Table of distance to the site's neighbours and change in volume per atom for point defects in crystals that contain silicon

Listed below are 11 point defects in crystals that contain silicon with their distance to the site's neighbours and change in volume per atom. All values were calculated with PET-OMat-S in UPET.

| crystal | crystal structure | defect | mean distance to neighbours (Å) | change in volume (%) |
|---|---|---|---|---|
| Si3GeO8 | Immm | Bi-doped, cell of 36 atoms | 2.1078 | 7.151 |
| SiO2 | I-42d | Ag-doped, cell of 24 atoms | 2.0261 | 4.168 |
| LiAlSi | P4/nmm | 25% Cd | 2.8895 | 3.307 |
| Si11Ge | P-4m2 | 9.09% Al | 2.4990 | 2.465 |
| SrPtSi | P2_13 | Ba-doped, cell of 24 atoms | 3.7071 | 1.127 |
| CaPtSi3 | I4mm | Sr-doped, cell of 25 atoms | 3.2979 | 0.914 |
| Si4Ge | R-3m | 4.17% Ga | 2.4271 | 0.760 |
| SiGe3 | C2/m | Mn-doped, cell of 32 atoms | 2.4301 | 0.542 |
| NaAlSi | P4/nmm | Fe-doped, +0.75% biaxial strain in the (001) plane, cell of 24 atoms | 2.4630 | −0.939 |
| HfTi3Si4 | Pm | W-doped, cell of 32 atoms | 2.6403 | −1.551 |
| Si3C2 | Cm | 4.17% B | 1.6452 | −1.876 |

Within this table, the change in volume per atom gives no clear indication of the distance to the site's neighbours. The largest change in volume per atom in the table is found for Bi-doped Si3GeO8 (7.151 %), and the smallest for Si3C2 with 4.17% B (−1.876 %).